### Crystals that contain arsenic: calculated longitudinal speed of sound, density and shear modulus

This table summarises the longitudinal speed of sound, density and shear modulus of 7 crystals that contain arsenic. Each value comes from a PET-OMAD-S calculation run in UPET 0.3.1.

| crystal | longitudinal speed of sound (km/s) | density (g/cm³) | shear modulus (GPa) |
|---|---|---|---|
| Al5AsP4 (Imm2) | 7.1 | 2.6 | 41.0 |
| TiAs (NiAs type) | 5.6 | 6.0 | 55.0 |
| NbWAsP3 (Cm) | 6.1 | 7.9 | 99.0 |
| HfMoAs2 (Imm2) | 5.2 | 10.1 | 85.7 |
| Lu2VAsO8 (I-4m2) | 5.3 | 6.4 | 53.1 |
| Al2In3AsP2N2 (Pm) | 5.3 | 4.8 | 36.6 |
| MgHfAs2 (R-3m) | 4.3 | 7.3 | 41.0 |

At 10.1 g/cm³, the density of HfMoAs2 is the highest in the set. At the other end, Al5AsP4 has a density of 2.6 g/cm³. Sorting the table by density shows the shear modulus generally increasing as well, with some exceptions. MgHfAs2 and TiAs go against this tendency. MgHfAs2 has the higher density (7.3 g/cm³ against 6.0 g/cm³), yet its shear modulus is lower (41.0 GPa against 55.0 GPa). The 3 crystals that contain phosphorus have a mean density of 5.1 g/cm³, compared with 7.5 g/cm³ for the rest.

These results say nothing about whether every crystal listed can actually be made. Some are known only as calculated structures.